Here are calculated density of states near the Fermi level and net spin moment per atom for 10 films with (100) faces. The calculations were done with RPBE in SIESTA 5.4.2. The crystal structures were relaxed with PBE before these calculations.

```
crystal           crystal structure                     film  DOS within 0.2 eV of the Fermi level (states/eV per atom)  net moment per atom (μB)
VWO4(100)                      Cmmm                   13.3 Å                                                        0.4                      0.30
NbVO4(100)                  P-42_1m                    7.1 Å                                                        0.4                      0.33
YMnAs2(100)                  P4/nmm                    7.7 Å                                                        0.5                      0.57
CaMnSi(100)                  P4/nmm                    7.9 Å                                                        0.6                      0.73
MnFeCo5(100)                      –   8 Å, Mn at the surface                                                        1.1                      2.19
Co2NiIr(100)                      –  10 Å, Co at the surface                                                        1.2                      1.18
Co3Ni2RhIr2(100)                  –  10 Å, Rh at the surface                                                        1.3                      1.10
AlCo3Ni2Ir2(100)                  –  10 Å, Al at the surface                                                        1.3                      0.82
FeCoNi(100)                    Imm2                    3.7 Å                                                        1.3                      1.84
Co3Ni2PtIr2(100)                  –  10 Å, Pt at the surface                                                        1.3                      1.04
```

Net spin moment per atom ranges from 0.30 μB for VWO4(100) up to 2.19 μB for MnFeCo5(100). Where the density of states near the Fermi level is higher, the net spin moment per atom is usually larger too. AlCo3Ni2Ir2(100) does not fit the trend. Compared with MnFeCo5(100), its density of states near the Fermi level is higher (1.3 states/eV per atom against 1.1 states/eV per atom), while its net spin moment per atom is smaller (0.82 μB against 2.19 μB). For the crystals that contain cobalt, 6 in all, the net spin moment per atom averages 1.36 μB. For the remaining ones it averages 0.48 μB.